**Table: surface energy and mean nearest-neighbour distance for films with (111) faces**

We ran MEAM calculations in LAMMPS 22 Jul 2025 on 12 films with (111) faces and collected their surface energy and mean nearest-neighbour distance in the table below.

```
crystal     crystal structure    film  surface energy (J/m²)  mean nearest-neighbour distance (Å)
Ni(111)                   fcc  12.2 Å                  1.599                                2.474
Fe3Ni(111)         Cu3Au type   6.2 Å                  2.009                                2.504
AlFe3(111)         Cu3Au type  10.4 Å                  1.872                                2.545
VPt3(111)          Cu3Au type   8.9 Å                  2.060                                2.674
FePt3(111)         Cu3Au type   8.9 Å                  2.103                                2.696
FePd3(111)         Cu3Au type  11.2 Å                  1.776                                2.700
Ir(111)                   fcc   6.7 Å                  2.837                                2.715
Pd(111)                   fcc   8.9 Å                  1.434                                2.736
TiPd3(111)         Cu3Au type   6.7 Å                  2.033                                2.756
Pt(111)                   fcc  11.5 Å                  1.708                                2.770
Ag(111)                   fcc  11.7 Å                  0.833                                2.846
Ti(111)                   fcc  19.0 Å                  2.050                                2.922
```

Plotting the surface energy against the mean nearest-neighbour distance for this set gives no clear pattern. The mean nearest-neighbour distance barely differs between FePd3(111) (2.700 Å) and Ir(111) (2.715 Å). The surface energy does: 1.776 J/m² against 2.837 J/m². No crystal in the table has a surface energy above that of Ir(111) (2.837 J/m²) or below that of Ag(111) (0.833 J/m²).